**Crystals of space group Pnma, computed bulk modulus, formation energy and Young's modulus**

Below are 12 crystals of space group Pnma. For each, bulk modulus, formation energy and Young's modulus were calculated with PET-MAD-S 1.6, using UPET 0.3.1.

```
crystal	bulk modulus (GPa)	formation energy (eV/atom)	Young's modulus (GPa)
CaZrTe3	43.8	-1.316	53.3
CaPb2	34.6	-0.433	24.7
RbBaI3	12.6	-2.112	15.7
AgSbS2	33.6	-0.268	28.8
TlPbI3	15.7	-0.919	18.4
NaMgF3	79.4	-3.541	116.7
KTlTe	9.0	-0.846	11.4
AgSbS	42.8	-0.143	24.6
LaSeBr	44.2	-2.340	46.1
CsAlH4	9.0	-0.271	11.5
TiSi	137.5	-0.802	231.3
SrSi2	39.6	-0.393	59.5
```

Where the Young's modulus is higher, the bulk modulus is mostly higher too. AgSbS2 does not follow this. Its Young's modulus is higher than that of AgSbS, 28.8 GPa against 24.6 GPa. Yet its bulk modulus is lower: 33.6 GPa against 42.8 GPa. TiSi has the highest Young's modulus in the table, 231.3 GPa. The lowest Young's modulus belongs to KTlTe, with 11.4 GPa.